**Results for crystals that contain magnesium: band gap on the k-point mesh and formation energy**

The values below are band gap on the k-point mesh and formation energy of 11 crystals that contain magnesium, computed with PBE+U as implemented in VASP. Gaps under 0.1 eV are given as zero. The mean atomic mass requires no calculation beyond the formula itself.

```
crystal,mean atomic mass (u),gap on the k-point mesh (eV),formation energy (eV/atom)
Sr4Mg3NiF16 (Cm),32.8,5.28,-3.84
MgFe3Ge2O8 (C2/m),33.2,2.01,-1.99
MgCr8Co3O16 (P-4m2),31.2,2.54,-2.26
Cs4Mg3MnF12 (R-3m),44.4,5.17,-3.39
Mg2ZnFe9O16 (C222),31.2,1.79,-1.91
Rb4Mg3MnF12 (R-3m),34.9,4.67,-3.40
GdYMg2Ni8 (R3m),63.7,0.00,-0.38
MgV2O4 (I4_1/a),27.2,1.81,-2.73
Mg8FeCoO10 (Cm),23.5,1.49,-2.67
Eu6Mg5C (R-3c),87.1,0.00,0.07
MgNi3Si2O8 (P-3m1),27.5,3.76,-2.37
```

The 3 crystals that contain fluorine have a mean band gap on the k-point mesh of 5.04 eV, the others a mean of 1.68 eV. The formation energy generally runs against the band gap on the k-point mesh: a larger band gap on the k-point mesh mostly comes with a lower formation energy. The tendency does not hold for MgFe3Ge2O8 and Mg8FeCoO10. With 2.01 eV against 1.49 eV, MgFe3Ge2O8 leads in band gap on the k-point mesh, while its formation energy of -1.99 eV/atom is higher than the -2.67 eV/atom of Mg8FeCoO10.